Young's modulus, minimum optical phonon frequency and density in crystals that contain carbon

With PET-MAD-S 1.6 in UPET, we calculate the Young's modulus, minimum optical phonon frequency and density of 10 crystals that contain carbon and list them below.

| crystal | structure | Young's modulus (GPa) | min. optical phonon at Γ (cm⁻¹) | density (g/cm³) |
|---|---|---|---|---|
| ZrTa2Mo3C6 | P2/m | 248.1 | -66.09 | 10.24 |
| Ti2MoCN2 | I4/mmm | 309.1 | -25.23 | 6.53 |
| Nb5MoP3C3 | P3m1 | 283.2 | 70.02 | 7.10 |
| TaSi5C6 | P3m1 | 355.8 | 86.85 | 4.96 |
| Ti2Ta2CN3 | Pmm2 | 389.1 | 90.18 | 10.36 |
| Nb4CN3 | Pmm2 | 452.1 | 121.30 | 8.14 |
| ZrWC2 | Pmm2 | 349.5 | 132.47 | 10.46 |
| Zr2HfCN2 | Immm | 366.4 | 134.62 | 9.03 |
| NbWC | R3m | 221.0 | 142.60 | 12.13 |
| Si5Ge2C3 | C2 | 255.2 | 182.39 | 3.86 |

- Here the minimum optical phonon frequency gives no clear guide to the density.
- If we take the 3 crystals that contain zirconium, their density averages 9.91 g/cm³. The rest average 7.58 g/cm³.
- NbWC has the highest density in the table, 12.13 g/cm³, and Si5Ge2C3 has the lowest density, 3.86 g/cm³.

In this table, a negative frequency marks an imaginary mode. An imaginary mode tells us that the structure is not stable in this form.